We report the density, band gap and mean nearest-neighbour distance of 7 crystals that contain titanium, calculated at the AM05+U level with VASP. Mean atomic masses are taken from the chemical formulas rather than from the calculations.

\begin{tabular}{lrrrrr}
\hline
crystal & structure & mean atomic mass (u) & density (g/cm³) & band gap (eV) & mean nearest-neighbour distance (Å) \\
\hline
Sr2ZrTiO6 & P4/mmm & 41.03 & 5.163 & 2.142 & 2.15 \\
Ca2ZrTiO6 & P4/mmm & 31.52 & 4.092 & 1.999 & 2.12 \\
Sr2ZrTiO6 & Amm2 & 41.03 & 5.139 & 2.407 & 2.12 \\
BaSrHfTiO6 & Pmmm & 54.73 & 6.833 & 2.558 & 2.17 \\
Mg2ZrTiO6 & P4/mmm & 28.37 & 3.770 & 0.682 & 2.09 \\
ZrTiPb2O6 & P4/mmm & 64.95 & 8.134 & 2.030 & 2.15 \\
Ba2TiSnO6 & Fm-3m & 53.72 & 6.636 & 2.908 & 2.18 \\
\hline
\end{tabular}

Crystals with a larger mean nearest-neighbour distance tend to have a larger band gap as well. An exception appears for ZrTiPb2O6 and Sr2ZrTiO6 (Amm2), where ZrTiPb2O6 has the larger mean nearest-neighbour distance (2.15 Å against 2.12 Å) but a smaller band gap (2.030 eV against 2.407 eV). The band gap grows steadily as one element is replaced by the next heavier one in its group (Mg2ZrTiO6 0.682 eV, Ca2ZrTiO6 1.999 eV, Sr2ZrTiO6 (P4/mmm) 2.142 eV). In this set, the band gap spans 0.682 eV (Mg2ZrTiO6) to 2.908 eV (Ba2TiSnO6).

Calculations of this kind do not show whether all of these crystals can be made, and some of them exist only on paper.